We collect here the distance to the site's neighbours and density of states near the Fermi level of 14 point defects in crystals that contain nickel. revTPSS calculations in VASP provide every value.

| crystal | crystal structure | defect | mean distance to neighbours (Å) | DOS within 0.4 eV of the Fermi level (states/eV per atom) |
|---|---|---|---|---|
| TlNi2Se2 | I4/mmm | S-doped, cell of 25 atoms | 2.2098 | 0.97 |
| Co3NiSi8 | Pmmm | Cu-doped, cell of 24 atoms | 2.3644 | 0.19 |
| ScNi2 | cubic Laves | 25% Cu | 2.4128 | 0.64 |
| Ni2Si | Pnma | 25% Al | 2.4374 | 0.42 |
| CoNiCu | P3m1 | 25% Fe | 2.4766 | 0.91 |
| Ni7Pt | Fm-3m | 14.3% Au | 2.5580 | 1.35 |
| NiS | NiAs type | 16.7% Au | 2.5857 | 0.69 |
| GaNi | CsCl type | In-doped, cell of 32 atoms | 2.5881 | 0.44 |
| Ni3PtSi4 | R3 | 25% Al | 2.6333 | 0.28 |
| NiBi | NiAs type | 25% Sb | 2.6424 | 0.61 |
| In6Ni5Ag | Pmmm | 16.7% Cd | 2.6746 | 0.54 |
| Ni5Te8 | P-3m1 | Zn-doped, cell of 26 atoms | 2.7089 | 0.58 |
| Ti4Ni4Si3Ge | Pm | 12.5% Sc | 2.7428 | 0.58 |
| Cd3Ni | Cu3Au type | 16.7% Au | 2.8723 | 0.47 |

Across the table, the density of states near the Fermi level and the distance to the site's neighbours appear unrelated. The 4 crystals that contain silicon have a mean density of states near the Fermi level of 0.37 states/eV per atom, the others one of 0.72 states/eV per atom.